### Crystals of space group I-4m2 that contain oxygen compared by effective electron mass, volume per atom and density

GPAW 26.7.0 calculations with PBEsol give the effective electron mass, volume per atom and density of the 8 crystals of space group I-4m2 that contain oxygen listed here. Mean atomic masses are taken from the formulas rather than computed.

```
crystal,mean atomic mass (u),electron mass (mₑ),volume per atom (Å³),density (g/cm³)
ZrHfGe2O8,45.2,0.49,11.750,6.39
NbInGe2O8,40.1,1.24,11.499,5.79
SnSiO4,35.1,0.30,11.207,5.21
HfTiSiGeO8,37.9,0.38,10.909,5.77
ZrHfSi2O8,37.8,1.90,10.891,5.77
ZrSi2GeO8,29.0,0.38,10.233,4.71
SiGeO4,27.5,0.38,9.678,4.71
ZrHfC2O8,35.1,1.68,9.240,6.32
```

Mean atomic mass and density tend to increase together across the table. The trend does not hold for HfTiSiGeO8 and ZrHfC2O8: with a higher mean atomic mass (37.9 u against 35.1 u), HfTiSiGeO8 has a lower density (5.77 g/cm³ against 6.32 g/cm³). HfTiSiGeO8 has heavier atoms than ZrHfC2O8, yet a lower density. The reason is its volume per atom of 10.909 Å³, compared with 9.240 Å³.

These calculations leave open whether all crystals can be made, and some are known only on paper.